Listed here are 8 crystals of space group P6_3/mmc with their elastic constant C33 and mean nearest-neighbour distance, all calculated at the PET-MAD-S 1.6 level using UPET.

<table>
<tr><th>crystal</th><th>C33 (GPa)</th><th>mean nearest-neighbour distance (Å)</th></tr>
<tr><td>NaAuAs</td><td>34.1</td><td>2.7559</td></tr>
<tr><td>BaZrS3</td><td>119.0</td><td>2.7402</td></tr>
<tr><td>Ti3AlB2</td><td>180.1</td><td>2.3182</td></tr>
<tr><td>Si</td><td>197.3</td><td>2.3564</td></tr>
<tr><td>HfTiSi</td><td>213.1</td><td>2.6826</td></tr>
<tr><td>Ti4SiC3</td><td>345.6</td><td>2.1882</td></tr>
<tr><td>Ta4SiC3</td><td>354.3</td><td>2.2628</td></tr>
<tr><td>AlWN2</td><td>762.2</td><td>2.0756</td></tr>
</table>

- At the top end, NaAuAs reaches a mean nearest-neighbour distance of 2.7559 Å, and at the bottom end AlWN2 has 2.0756 Å.
- On the whole, the mean nearest-neighbour distance is smaller where the elastic constant C33 is higher.
- One exception is HfTiSi, whose elastic constant C33 of 213.1 GPa is higher than the 180.1 GPa of Ti3AlB2, whilst its mean nearest-neighbour distance, 2.6826 Å, is larger than 2.3182 Å.